Elastic constant C11 and elastic constant C44 of crystals that contain boron

This table holds elastic constant C11 and elastic constant C44 for 10 crystals that contain boron. The values come from MACE-MPA-0 calculations run in MACE 0.3.16.

| crystal | C11 (GPa) | C44 (GPa) |
|---|---|---|
| LiZn3B (P6/mmm) | 11.1 | 5.37 |
| LaCo2BO6 (R32) | 163.0 | 0.30 |
| B5As2P2N (R3m) | 207.6 | 71.46 |
| Sc3SnB (Pm-3m) | 161.6 | 57.45 |
| MnFeB2 (I-4m2) | 415.9 | 246.36 |
| Ga3InB (Pm-3m) | 43.6 | 9.26 |
| W3MoB8 (P3m1) | 614.0 | 167.33 |
| HfB2 (P6/mmm) | 546.5 | 267.84 |
| Sc3BBi (Pm-3m) | 135.6 | 48.34 |
| AlAg2BS4 (I-4) | 104.2 | 24.81 |

For the elastic constant C11, the two ends of the table are LiZn3B at 11.1 GPa and W3MoB8 at 614.0 GPa. The elastic constant C44 and the elastic constant C11 tend to rise together: a higher elastic constant C44 usually comes with a higher elastic constant C11. An exception appears with AlAg2BS4 (elastic constant C44 24.81 GPa, elastic constant C11 104.2 GPa) and LaCo2BO6 (elastic constant C44 0.30 GPa, elastic constant C11 163.0 GPa): the crystal with the higher elastic constant C44, AlAg2BS4, has the lower elastic constant C11.